We ran PBEsol calculations in VASP 6.6.1 for 10 point defects in crystals that contain tungsten. The table gives the resulting density of states near the Fermi level and distance to the site's neighbours for each of them.

```
crystal    crystal structure                                                              defect  DOS within 0.4 eV of the Fermi level (states/eV per atom)  mean distance to neighbours (Å)
Ti2WMoSi4               Pmm2                                          Pb-doped, cell of 32 atoms                                                        0.5                             2.88
Al5CoW2               P4/mmm                                          Cd-doped, cell of 32 atoms                                                        0.5                             2.82
W3Mo5N8                 P3m1                                                             12.5% O                                                        0.5                             2.28
TaW2N3                   R32  Ti-doped, +2% biaxial strain in the (0001) plane, cell of 24 atoms                                                        0.4                             2.19
W2Si3C5                 P3m1                                                               20% N                                                        0.4                             2.03
Ba2CoWO6               Fm-3m                                                             8.33% N                                                        0.4                             1.87
W2MoN3                 P-6m2                                          Sb-doped, cell of 24 atoms                                                        0.3                             2.57
WSi2                  I4/mmm                                                              25% Bi                                                        0.3                             2.82
WMoAs2P2                  Cm                                                            12.5% Te                                                        0.3                             2.64
WTe2                       –                                                     12.5% Nb, sheet                                                        0.3                             2.81
```

The distance to the site's neighbours is largest for Pb-doped Ti2WMoSi4 (2.88 Å) and smallest for Ba2CoWO6 with 8.33% N (1.87 Å). If you sort the crystals by density of states near the Fermi level, the distance to the site's neighbours does not rise or fall in any clear pattern.